What follows is a table of degree of spin polarisation near the Fermi level and density of states near the Fermi level for 16 crystals of space group R3, computed with PBE in VASP 6.6.1. The mean atomic mass is not a result of the calculations. It follows directly from the formula.

```
crystal	degree of spin polarisation (%)	DOS within 0.2 eV of the Fermi level (states/eV per atom)	mean atomic mass (u)
FeNi2TeO6	92.2	0.27	40
MnSnS3	71.8	0.29	54
LaTi2SbO6	87.3	0.38	45
MnSnSe3	11.4	0.41	82
Ni2CuTeO6	93.4	0.44	40
Al2RuBiO6	97.4	0.45	46
NaRu2BiO6	38.6	0.47	53
Mg2ZrVS6	100.0	0.48	38
MnSnTe3	32.2	0.48	111
TiAl2BiO6	99.9	0.52	41
TiRu2BiO6	71.6	0.52	55
VCuGe2O6	100.0	0.57	36
TaV2MoS6	59.2	0.59	57
V3AlO6	99.7	0.70	28
MnCr3Si4	6.5	0.81	40
Nb3CoAgMo3	10.5	1.14	92
```

- Do not expect a simple trend in MnSnS3 71.8 %, MnSnSe3 11.4 %, MnSnTe3 32.2 %: a single element moves down its group, but the degree of spin polarisation near the Fermi level neither rises nor falls throughout.
- As a rough guide, the crystals whose degree of spin polarisation near the Fermi level is higher are mostly the ones whose mean atomic mass is lower.
- An example that does not fit is MnSnS3, whose degree of spin polarisation near the Fermi level of 71.8 % is higher than the 6.5 % of MnCr3Si4, while its mean atomic mass, at 54 u, is higher than the 40 u of MnCr3Si4.
- The 4 crystals that contain manganese have a mean degree of spin polarisation near the Fermi level of 30.5 %, the others one of 79.2 %.